**On the density and volume per atom of crystals of space group R-3m**

Each of the 12 crystals of space group R-3m in the table has been treated with PBEsol in GPAW, and the density and volume per atom given there are the results of these calculations.

```
crystal,density (g/cm³),volume per atom (Å³)
MnB2,5.65,7.5
LiGa4Fe6,7.40,12.7
KScO2,3.59,13.4
KAuF6,4.66,15.6
Ni3Sn2S2,7.19,15.8
V3BiSb,9.06,17.7
Ag2Sn,9.53,19.4
Rh3Pb2Se2,10.72,19.5
AgSn2As2,7.22,22.8
SrLi2Ga,2.98,23.9
TiSn3Se8,5.69,25.2
Sn2TeS3,5.03,25.4
```

No clear relation between density and volume per atom emerges from this table. For any crystal, dividing the mean atomic mass by the volume per atom yields the density. If mass is taken in u and volume in Å³, the factor 1.6605 converts the quotient to g/cm³.